Calculated volume per atom and density for a set of crystals of two elements

Below are 11 crystals of two elements with their volume per atom and density. The values were calculated with PET-MAD-S 1.6, using UPET. The mean atomic mass is not an output of the calculations but is fixed by the formula.

```
crystal,structure,volume per atom (Å³),density (g/cm³),mean atomic mass (u)
Ge2C,Imma,15.2,5.728,52.42
AlCu3,Cu3Au type,12.1,7.460,54.41
SiGe2,Pm,21.9,4.387,57.78
GaGe,NiAs type,19.5,6.051,71.18
AlRu7,Fm-3m,13.6,11.217,91.81
RhTe2,CdI2 type,24.7,8.011,119.37
PtRh3,Cu3Au type,14.1,14.799,125.95
BaSb2,P2_1/m,36.2,5.822,126.95
Ta2Co,I4/mcm,15.3,15.227,140.28
W5Mo3,P2,15.9,15.759,150.88
ReW4,C2/m,15.7,19.525,184.31
```

As a tendency, a higher density goes with a higher mean atomic mass. AlRu7 and BaSb2 go against this. The density of AlRu7 is higher (11.217 g/cm³ against 5.822 g/cm³), but its mean atomic mass is lower (91.81 u against 126.95 u).

Although its atoms are heavier, BaSb2 is less dense than AlRu7, because its volume per atom is larger: 36.2 Å³ against 13.6 Å³. Density is mean atomic mass over volume per atom, so the extra room outweighs the extra mass. With densities of 5.728 g/cm³ and 5.822 g/cm³, Ge2C and BaSb2 are close in density, yet their mean atomic masses of 52.42 u and 126.95 u are not. Of the crystals in the table, ReW4 has the highest density, 19.525 g/cm³, and SiGe2 the lowest density, 4.387 g/cm³. Split the table by whether the crystals contain germanium: the 3 that do average 5.389 g/cm³ in density, the others 12.227 g/cm³.